### A table of effective electron mass and minimum direct gap for crystals of three elements

In this section we turn to 6 crystals of three elements, whose effective electron mass and minimum direct gap were calculated with revPBE using GPAW and are set out in the table below. The crystal structures used here had been relaxed beforehand with rev-vdW-DF2. The column of mean atomic masses is derived from the formulae and does not depend on the calculations.

| crystal | structure | mean atomic mass (u) | electron mass (mₑ) | minimum direct gap (eV) |
|---|---|---|---|---|
| MgGeO2 | Cmc2_1 | 32 | 0.41 | 2.422 |
| ZnGeO2 | Cmc2_1 | 43 | 0.35 | 2.083 |
| Sc2Ge2S5 | P-3m1 | 44 | 0.39 | 0.954 |
| Ge2SeS | P2_1/m | 64 | 0.26 | 1.135 |
| MoTeSe | P-6m2 | 101 | 0.71 | 0.569 |
| WMoTe4 | P-6m2 | 132 | 0.47 | 0.912 |

Of the crystals listed, MgGeO2 has the largest minimum direct gap, 2.422 eV, and MoTeSe the smallest, at 0.569 eV. Comparing the minimum direct gap with the mean atomic mass, one finds that a larger minimum direct gap goes with a lower mean atomic mass in most of the table. Compare Ge2SeS and Sc2Ge2S5. Although the minimum direct gap of Ge2SeS is larger (1.135 eV against 0.954 eV), its mean atomic mass (64 u) is higher than the 44 u of Sc2Ge2S5.